**How crystals of the Cu3Au type compare in Drude plasma energy and density**

Calculations with PBEsol in the unnamed plane-wave code supply the Drude plasma energy and density of 19 crystals of the Cu3Au type, which the following table sets side by side.

```
crystal,Drude plasma energy (eV),density (g/cm³)
ScAl3,5.75,3.099
ZrAl3,6.73,4.238
Al3Mo,5.62,4.927
ScZr3,5.01,5.940
Ti3In,3.21,6.180
HfAl3,7.29,6.470
Zr3Si,4.93,6.496
LuIn3,6.65,9.324
AuSn3,8.09,9.697
ScPd3,4.83,9.866
CuAg3,8.48,10.437
TiPd3,2.63,10.540
TiRh3,6.12,10.794
Cu3Au,7.23,12.585
Ag3Pt,7.11,13.369
CuW3,6.57,17.473
Pt3Sn,2.36,18.180
ZrIr3,6.25,18.233
NbIr3,5.55,19.013
```

- No crystal here has a density above that of NbIr3, 19.013 g/cm³, and none falls below that of ScAl3, 3.099 g/cm³.
- The density and the Drude plasma energy show no clear relation in this table.
- Among the crystals, 4 contain aluminium. Their mean density is 4.684 g/cm³, against 11.875 g/cm³ for all the others.